Calculated work function, density of states near the Fermi level and surface energy of films that contain carbon

The table lists the work function, density of states near the Fermi level and surface energy of 8 films that contain carbon, calculated with PBEsol in Quantum ESPRESSO.

| crystal | crystal structure | film | work function (eV) | DOS within 0.2 eV of the Fermi level (states/eV per atom) | surface energy (J/m²) |
|---|---|---|---|---|---|
| HfTi2CN2(110) | I4/mmm | 6.6 Å | 3.1 | 0.279 | 1.428 |
| Ti3CN2(100) | C2/m | 9.0 Å | 3.7 | 0.403 | 3.577 |
| Nb4C3(11-20) | R3m | 4.7 Å | 3.8 | 0.666 | 3.348 |
| ZrTi2WC4(11-20) | R-3m | 7.8 Å | 3.9 | 0.336 | 3.366 |
| Ta2CN(11-20) | P3m1 | 4.8 Å | 4.0 | 0.394 | 1.718 |
| NbGaC2(11-20) | P-3m1 | 7.0 Å | 4.3 | 0.255 | 1.846 |
| WMo3C4(100) | Imm2 | 4.3 Å | 4.4 | 0.692 | 3.893 |
| AlInCO(11-20) | P3m1 | 8.5 Å | 4.4 | 0.153 | 1.164 |

Of all entries, WMo3C4(100) has the highest surface energy, at 3.893 J/m², while AlInCO(11-20) has the lowest, at 1.164 J/m². Broadly, surface energy and density of states near the Fermi level rise together, so a higher surface energy usually means a higher density of states near the Fermi level. Ti3CN2(100) goes against this: its surface energy is higher than that of Nb4C3(11-20) (3.577 J/m² against 3.348 J/m²), yet its density of states near the Fermi level is lower (0.403 states/eV per atom against 0.666 states/eV per atom).